### The minimum direct gaps of crystals of space group Pm

For this part of the work we calculated the minimum direct gaps of 6 crystals of space group Pm, using AM05 as implemented in VASP, and the results are collected in the table below. Before these calculations, the crystal structures had been relaxed with PBE. The mean atomic mass depends only on the formula, so it is not an outcome of the calculations.

```
crystal    minimum direct gap (eV)  mean atomic mass (u)
Si5GeN8                      4.061                 23.22
Si2GeN4                      3.475                 26.40
SiGe5N8                      2.315                 35.95
ZrSi2N4                      2.241                 29.06
TaSbO5                       1.792                 54.67
ZnCd3Se3S                    0.650                 83.95
```

The table suggests that a larger minimum direct gap goes, more often than not, with a lower mean atomic mass. This tendency does not hold everywhere. SiGe5N8 has a larger minimum direct gap than ZrSi2N4 (2.315 eV against 2.241 eV), yet its mean atomic mass of 35.95 u is higher than the 29.06 u of ZrSi2N4. The mean minimum direct gap of the 3 crystals that contain germanium is 3.284 eV. The crystals that remain have a mean minimum direct gap of 1.561 eV. The largest minimum direct gap in the table belongs to Si5GeN8 (4.061 eV), and the smallest to ZnCd3Se3S (0.650 eV).